Calculated Poisson's ratio, shear modulus and volume per atom of elemental crystals

Below are 8 elemental crystals with their Poisson's ratio, shear modulus and volume per atom, each calculated with RPBE using SIESTA 5.4.2.

```
crystal  structure  Poisson's ratio  shear modulus (GPa)  volume per atom (Å³)
Ca             fcc           0.3306                    9                 42.33
Sc             bcc           0.3773                   14                 25.66
Mg             fcc           0.2894                   15                 23.86
Sn         diamond           0.2418                   20                 38.41
Al             fcc           0.3112                   37                 16.36
Ge         diamond           0.2286                   40                 25.43
Si         diamond           0.2035                   64                 20.85
C          diamond           0.0683                  505                  5.84
```

As a rule, the volume per atom is smaller where the shear modulus is higher, with some exceptions. Against the trend, the volume per atom of Sn is larger than that of Sc, 38.41 Å³ against 25.66 Å³, although its shear modulus is higher, 20 GPa against 14 GPa. The volume per atom ranges from 5.84 Å³ for C to 42.33 Å³ for Ca.